# Calculated minimum direct gap and mean nearest-neighbour distance for crystals that contain gallium

The table lists the minimum direct gap and mean nearest-neighbour distance of 14 crystals that contain gallium, calculated with PBEsol in VASP.

| crystal | structure | minimum direct gap (eV) | mean nearest-neighbour distance (Å) |
|---|---|---|---|
| Li3GaO3 | R32 | 2.20 | 1.8022 |
| YV2GaO8 | I-4 | 1.84 | 1.8034 |
| GaIn2BN4 | Pm | 0.70 | 1.8072 |
| Al4GaN5 | Imm2 | 3.09 | 1.8970 |
| AlGa3O6 | R32 | 3.49 | 1.9147 |
| ZnGa2O4 | spinel | 2.68 | 1.9799 |
| Ca2TaGaN4 | P4mm | 1.20 | 2.0244 |
| GaInN2 | P-3m1 | 0.75 | 2.0680 |
| Ga3AlN4 | R-3m | 1.58 | 2.0817 |
| SrGaSiH | P3m1 | 1.12 | 2.0975 |
| La4GaCuO8 | C2/m | 0.37 | 2.1227 |
| Y2GaInN4 | R3m | 1.17 | 2.3061 |
| Ga3Fe | P4_2/mnm | 0.61 | 2.3484 |
| AlGa3SbAs3 | Pmm2 | 0.31 | 2.4763 |

In most cases, a crystal with a larger minimum direct gap has a smaller mean nearest-neighbour distance. Ga3AlN4 goes against this: its minimum direct gap is larger than that of GaIn2BN4 (1.58 eV against 0.70 eV), yet its mean nearest-neighbour distance is larger (2.0817 Å against 1.8072 Å). A further exception: with 3.49 eV against 2.20 eV, AlGa3O6 has a larger minimum direct gap than Li3GaO3, yet a larger mean nearest-neighbour distance (1.9147 Å against 1.8022 Å). At 2.4763 Å, the mean nearest-neighbour distance of AlGa3SbAs3 is the largest in the table. At 1.8022 Å, that of Li3GaO3 is the smallest.